**Calculated minimum direct gaps of crystals of space group I-42d**

The table lists minimum direct gaps for 10 crystals of space group I-42d, calculated with GLLB-SC in GPAW. The calculations use structures relaxed previously with PBE. The mean atomic mass is not a calculated result but follows from the formula.

| crystal | mean atomic mass (u) | minimum direct gap (eV) |
|---|---|---|
| SiGe2Sn | 73.0 | 0.432 |
| LiGaTe2 | 83.0 | 2.668 |
| SnS2 | 60.9 | 3.542 |
| HfSe2 | 112.1 | 3.753 |
| LiAgF2 | 38.2 | 3.816 |
| ZnBeSe2 | 58.1 | 3.821 |
| MgZnO2 | 30.4 | 4.297 |
| Si2GeN4 | 26.4 | 5.059 |
| SiS2 | 30.7 | 5.581 |
| ZnCl2 | 45.4 | 6.878 |

ZnCl2 has the largest minimum direct gap in the table (6.878 eV), and SiGe2Sn has the smallest minimum direct gap (0.432 eV). Crystals with a larger minimum direct gap tend to have a lower mean atomic mass. An exception: ZnCl2 has a larger minimum direct gap than MgZnO2 (6.878 eV against 4.297 eV), yet its mean atomic mass is higher (45.4 u against 30.4 u). With almost equal minimum direct gaps, 3.753 eV for HfSe2 and 3.821 eV for ZnBeSe2, the two crystals still differ clearly in mean atomic mass: 112.1 u against 58.1 u.